Table of maximum gap near the Fermi level and maximum shift of a host atom for point defects in crystals that contain germanium

The table lists the maximum gap near the Fermi level and maximum shift of a host atom of 13 point defects in crystals that contain germanium, as calculated with PBEsol in GPAW 26.7.0.

| crystal | crystal structure | defect | max. gap near the Fermi level (eV) | max. shift of a host atom (Å) |
|---|---|---|---|---|
| Na3AlGeSe | Ima2 | Se interstitial, cell of 25 atoms | 0.355 | 2.9 |
| Zn4SiGeO8 | I-4 | Zn interstitial, cell of 29 atoms | 1.440 | 2.3 |
| GeTe | R3m | Te vacancy, cell of 31 atoms | 0.238 | 0.7 |
| Si3Ge | R3m | F interstitial, cell of 29 atoms | 0.380 | 0.6 |
| SiGe3 | C2/m | H interstitial, cell of 33 atoms | 0.240 | 0.5 |
| Ge2PBr | – | Ge vacancy (5-fold site), sheet, cell of 31 atoms | 0.695 | 0.4 |
| Si5Ge2C3 | C2 | C-on-Ge antisite, cell of 30 atoms | 0.442 | 0.4 |
| Si5Ge | Imm2 | Si interstitial, cell of 31 atoms | 0.413 | 0.2 |
| GeSn3O8 | Pmmm | O vacancy (site 1 of 4), cell of 23 atoms | 0.552 | 0.1 |
| GeC | R3m | C vacancy (site 5 of 5), cell of 29 atoms | 0.458 | 0.1 |
| Si2Ge5 | C2/m | Ge-on-Si antisite (next to 4 Ge), cell of 28 atoms | 0.384 | 0.0 |
| Si5Ge2 | Cm | Ge-on-Si antisite (site 9 of 10), cell of 28 atoms | 0.403 | 0.0 |
| Si11Ge | P3m1 | Si-on-Ge antisite, cell of 48 atoms | 0.265 | 0.0 |

No clear relation between the maximum gap near the Fermi level and the maximum shift of a host atom is seen in this table.